### Elastic constant C44, shear modulus, transverse speed of sound and elastic constant C33 of crystals of space group I-4m2

For 9 crystals of space group I-4m2, elastic constant C44, shear modulus, transverse speed of sound and elastic constant C33 were computed at the PET-OMAD-S level with UPET, as listed below.

```
crystal,C44 (GPa),shear modulus (GPa),transverse speed of sound (km/s),C33 (GPa)
KLiCdTe2,3.20,8,1.298,35
MgZn2Te3,23.25,18,1.894,60
Si2Ge2SnC,42.63,31,2.525,129
Al3As2P,48.95,37,3.369,105
SrCuAgGe2,42.64,38,2.351,128
NbNiRuSi2,63.56,70,3.062,349
TiSi2C3,54.37,76,4.700,317
HfPdRuSi2,92.54,92,3.082,342
La3Ge2N3O4,95.85,105,3.777,331
```

NbNiRuSi2 has the highest elastic constant C33 in the table, 349 GPa, and KLiCdTe2 the lowest, 35 GPa. Where the elastic constant C44 is higher, the elastic constant C33 is usually higher too. Counterexample: Al3As2P, elastic constant C44 48.95 GPa, elastic constant C33 105 GPa, against Si2Ge2SnC, elastic constant C44 42.63 GPa, elastic constant C33 129 GPa. The elastic constant C44 is higher for Al3As2P, the elastic constant C33 lower. La3Ge2N3O4 and NbNiRuSi2 also go against the tendency. The elastic constant C44 of La3Ge2N3O4 is higher, 95.85 GPa compared with 63.56 GPa, while the elastic constant C33 of La3Ge2N3O4 is lower, 331 GPa compared with 349 GPa for NbNiRuSi2. The 4 crystals that contain silicon have a mean elastic constant C33 of 284 GPa, the others one of 132 GPa.